## Crystals of space group Pmm2: mean nearest-neighbour distance and density

For 13 crystals of space group Pmm2, the mean nearest-neighbour distance and density were calculated with r2SCAN+rVV10, using VASP 6.6.1, and are listed in the table. The column for mean atomic mass needs no calculation, since the formula determines it.

\begin{tabular}{lrrr}
\hline
crystal & mean nearest-neighbour distance (Å) & mean atomic mass (u) & density (g/cm³) \\
\hline
TaW2MoTe8 & 2.735 & 138.78 & 8.8 \\
ReMo3Te8 & 2.705 & 124.57 & 8.0 \\
WMo3Te8 & 2.722 & 124.37 & 8.0 \\
GaIn3Sb4 & 2.740 & 112.65 & 5.6 \\
GaIn3Sb3P & 2.680 & 101.30 & 5.5 \\
Nb3AlRhMo3 & 2.591 & 87.06 & 8.9 \\
Cr2TeI2O & 2.478 & 83.57 & 5.4 \\
TaWSn2S8 & 2.471 & 71.56 & 5.6 \\
TlMo2BiO6 & 2.100 & 70.13 & 8.9 \\
TaSn2SbO6 & 2.032 & 63.61 & 6.9 \\
ReMo3S8 & 2.394 & 60.88 & 5.6 \\
MgSn5O6 & 2.130 & 59.49 & 5.8 \\
TaNb2VN4 & 2.173 & 59.22 & 9.5 \\
\hline
\end{tabular}

On the whole, the mean atomic mass and the mean nearest-neighbour distance rise together: a higher mean atomic mass mostly goes with a larger mean nearest-neighbour distance. The trend does not hold for TaSn2SbO6 and TaNb2VN4. Although TaSn2SbO6 has a higher mean atomic mass (63.61 u versus 59.22 u), its mean nearest-neighbour distance is smaller, at 2.032 Å compared with 2.173 Å. At 2.740 Å, the mean nearest-neighbour distance of GaIn3Sb4 is the largest in the set. At the other end is TaSn2SbO6, with 2.032 Å. The calculations do not settle whether these crystals can all be made, and some are purely hypothetical.